The table below lists the change in volume per atom and distance to the site's neighbours of 6 cobalt-doped crystals that contain silicon, calculated with HSE06 in the unnamed code.

```
crystal  crystal structure                      defect  change in volume (%)  mean distance to neighbours (Å)
Si2N2O              Cmc2_1  Co-doped, cell of 40 atoms                   1.4                           1.8228
SiN2                  Pa-3  Co-doped, cell of 48 atoms                   0.4                           1.9117
SiC                   P3m1  Co-doped, cell of 40 atoms                   0.5                           1.9536
Pd2Si                P-62m  Co-doped, cell of 27 atoms                  -1.3                           2.2636
Ni2Si3            P6_3/mmc  Co-doped, cell of 30 atoms                  -0.2                           2.3136
Si                    Cmcm  Co-doped, cell of 60 atoms                  -0.2                           2.3354
```

Among these crystals, Co-doped Si has the largest distance to the site's neighbours, at 2.3354 Å, and Co-doped Si2N2O the smallest, at 1.8228 Å. The change in volume per atom and the distance to the site's neighbours tend to move in opposite directions: a larger change in volume per atom usually comes with a smaller distance to the site's neighbours. Not every pair follows the pattern. For Co-doped Si and Co-doped Pd2Si, the changes in volume per atom are -0.2 % and -1.3 %, so Co-doped Si has the larger change in volume per atom, yet the distances to the site's neighbours are 2.3354 Å and 2.2636 Å, and the distance to the site's neighbours of Co-doped Si is the larger one.